Table of density and longitudinal speed of sound: crystals of space group P1

The table lists the density and longitudinal speed of sound of 11 crystals of space group P1, calculated with SevenNet-l3i5 in SevenNet 0.13.0.

\begin{tabular}{lrr}
\hline
crystal & density (g/cm³) & longitudinal speed of sound (km/s) \\
\hline
YScIn2N4 & 6.6 & 6.5 \\
LuYSiGeO7 & 5.3 & 6.2 \\
TaSbO5 & 6.4 & 6.5 \\
SiGeSnO6 & 3.8 & 3.8 \\
Ba2AsPBr2 & 4.4 & 3.2 \\
Li4Al3GaO8 & 3.0 & 7.3 \\
Zr3HfO8 & 6.6 & 6.6 \\
Mg4Si2GeSnO12 & 3.6 & 6.2 \\
AlGa3Pb2O8 & 5.9 & 4.1 \\
La9Pd5Pt & 7.7 & 2.6 \\
Hf4SO7 & 9.7 & 4.7 \\
\hline
\end{tabular}

The density is highest for Hf4SO7, at 9.7 g/cm³, and lowest for Li4Al3GaO8, at 3.0 g/cm³. Here longitudinal speed of sound and density vary without a clear connection. Averaged over the 3 crystals that contain germanium, the density is 4.2 g/cm³, against 6.3 g/cm³ for the remainder.